We calculated the band gap, mean nearest-neighbour distance, effective hole mass and density of 11 crystals of three elements with LDA in the unnamed code. The results are collected in the table.

```
crystal   structure  band gap (eV)  mean nearest-neighbour distance (Å)  hole mass (mₑ)  density (g/cm³)
AlGa3P4       P-43m            1.4                                2.339            0.24            3.791
MoSO6        P42_12            0.5                                1.675            0.44            3.760
MgIn2O4      spinel            2.1                                2.052            1.52            6.078
AlInO3          R3c            2.6                                1.916            2.54            6.365
ZrSiC2       P6_3mc            0.6                                1.937            0.18            4.607
AlGaO3          R3c            4.2                                1.866            1.47            5.438
Zr3TiO8      P4/mmm            1.5                                2.139            0.65            6.116
La2I3Br3       Amm2            1.7                                3.067            0.67            5.807
ScAlO3     P6_3/mmc            4.0                                1.894            1.06            3.974
WSb2O6         Aea2            1.1                                1.925            1.91            7.389
AlB3P4        P-6m2            0.5                                1.970            0.54            2.174
```

Crystals with a higher density mostly have a larger effective hole mass as well. ZrSiC2 and AlB3P4 run against this tendency. The density is 4.607 g/cm³ for ZrSiC2 and 2.174 g/cm³ for AlB3P4, but the effective hole mass of ZrSiC2, 0.18 mₑ, is smaller than that of AlB3P4, 0.54 mₑ.